This table covers 10 crystals of space group Amm2. It shows the minimum optical phonon frequency and mean nearest-neighbour distance of each. The values were computed with MACE-MPA-0, using MACE.

```
crystal,min. optical phonon at Γ (cm⁻¹),mean nearest-neighbour distance (Å)
Ni5CuBi2,70,2.5582
NbAlPb2O6,38,2.0424
NaZr2BiO6,-59,2.1079
CrMoTeO9,-432,1.8569
KYHf2O6,-51,2.1485
ZnCuSn4O10,-34,2.0255
Sr2ZrHfO6,19,2.1796
FeCoP,62,2.2114
Zr2TiPb3O9,-85,2.0806
Sr2ZrPbO6,-31,2.1858
```

The mean nearest-neighbour distance mostly grows with the minimum optical phonon frequency. A few crystals may break this pattern. Compare NbAlPb2O6 with KYHf2O6. The minimum optical phonon frequency is higher for NbAlPb2O6, at 38 cm⁻¹ against -51 cm⁻¹. The mean nearest-neighbour distance of NbAlPb2O6, 2.0424 Å, is nevertheless smaller than that of KYHf2O6, 2.1485 Å. Ni5CuBi2 has the highest minimum optical phonon frequency in the table, at 70 cm⁻¹. CrMoTeO9 has the lowest, at -432 cm⁻¹. Read each negative frequency in the table as an imaginary one. Imaginary frequencies indicate that this arrangement of atoms is not stable.